### A comparison of point defects in crystals that contain tungsten by maximum atomic spin moment and maximum gap near the Fermi level

I used VASP with HSE06 to calculate the maximum atomic spin moment and maximum gap near the Fermi level for 6 point defects in crystals that contain tungsten. The table gives the values I obtained. Before these calculations, I had relaxed the crystal structures with r2SCAN.

| crystal | crystal structure | defect | max. spin moment of an atom (μB) | max. gap near the Fermi level (eV) |
|---|---|---|---|---|
| WSeS | – | 14.3% Bi, sheet | 0.205 | 1.54 |
| CaWO4 | I4_1/a | 12.5% Bi | 0.322 | 4.32 |
| SrWO4 | I4_1/a | Sc-doped, cell of 24 atoms | 0.683 | 3.61 |
| Sc3Al3WO12 | R3 | Al vacancy, cell of 37 atoms | 0.695 | 2.99 |
| NiWO4 | P2/c | Ni vacancy, cell of 23 atoms | 1.649 | 2.26 |
| Mn3WO6 | R-3 | Mo-doped, cell of 40 atoms | 4.555 | 1.78 |

Comparing the maximum atomic spin moment with the maximum gap near the Fermi level, I did not see a consistent pattern in these crystals. Of all the crystals in the table, CaWO4 with 12.5% Bi has the largest maximum gap near the Fermi level (4.32 eV) and WSeS with 14.3% Bi the smallest (1.54 eV).